Crystals that contain magnesium, with calculated band gap and mean nearest-neighbour distance

The data cover 12 crystals that contain magnesium. Their band gap and mean nearest-neighbour distance were computed in VASP at the LAK level.

| crystal | structure | band gap (eV) | mean nearest-neighbour distance (Å) |
|---|---|---|---|
| MgZn3Te4 | Pmm2 | 1.99 | 2.71 |
| Mg5Au | R32 | 0.00 | 3.02 |
| Mg2Si | antifluorite | 0.84 | 2.73 |
| Mg3ZnO4 | Pm-3m | 3.27 | 2.12 |
| BaMg2Pb | P4/mmm | 0.00 | 3.38 |
| MgMn | CsCl type | 0.00 | 2.87 |
| BaCaMg4As4 | P2/m | 1.71 | 2.77 |
| MgSiN2 | R3m | 2.42 | 1.78 |
| MgCdSeS | Pmm2 | 2.36 | 2.53 |
| Mg2PN3 | Cmc2_1 | 4.68 | 1.78 |
| Mg3CuO4 | Pm-3m | 0.00 | 2.11 |
| CsMgF3 | cubic perovskite | 7.98 | 2.27 |

Crystals with a larger band gap mostly have a smaller mean nearest-neighbour distance. This is a tendency, and exceptions occur. MgZn3Te4 and Mg3CuO4 go against this tendency. MgZn3Te4 has the larger band gap of the two (1.99 eV against 0.00 eV). Yet its mean nearest-neighbour distance is larger (2.71 Å against 2.11 Å). CsMgF3 and MgSiN2 form one more exception. With 7.98 eV, CsMgF3 has a larger band gap than MgSiN2 with 2.42 eV. Even so, CsMgF3 has a larger mean nearest-neighbour distance, at 2.27 Å against 1.78 Å.